# Computed values of formation energy and volume per atom across crystals of three elements

Listed below are 17 crystals of three elements together with their formation energy and volume per atom. Each value is the result of a MACE-MPA-0 calculation performed in MACE.

```
crystal    structure  formation energy (eV/atom)  volume per atom (Å³)
Fe3Co2Ni2         Cm                      0.0204                 11.49
NiAgSn        I4/mmm                     -0.0082                 17.87
FeNi6Pt         Pmm2                     -0.0546                 11.71
Fe2CoPt         Cmmm                     -0.0820                 12.99
EuOs4Sb12       Im-3                     -0.1531                 24.45
Zn4PbSe5      I4/mmm                     -0.3667                 21.80
MgGa2N2         R-3m                     -0.4463                 11.92
Zr3HfAl12       Amm2                     -0.4536                 17.11
LaCo2B2       I4/mmm                     -0.4899                 13.13
LuPtSn2       P4/mmm                     -0.5795                 21.48
SmCuSn        P6_3mc                     -0.6077                 22.87
Si3Ge3N8         P-6                     -0.6371                 11.57
Ni2Pd4Si3       Amm2                     -0.6391                 13.32
SiPb6O8        F-43m                     -1.6231                 21.05
Mg2Zn3O5          Cm                     -2.0433                 12.33
Ca3Ru2O7      I4/mmm                     -2.0475                 12.60
TiSnO3          I4/m                     -2.4712                 15.00
```

At the two ends of the range in volume per atom are Fe3Co2Ni2, with 11.49 Å³, and EuOs4Sb12, with 24.45 Å³. Sorting the crystals by volume per atom does not bring out any consistent trend in the formation energy.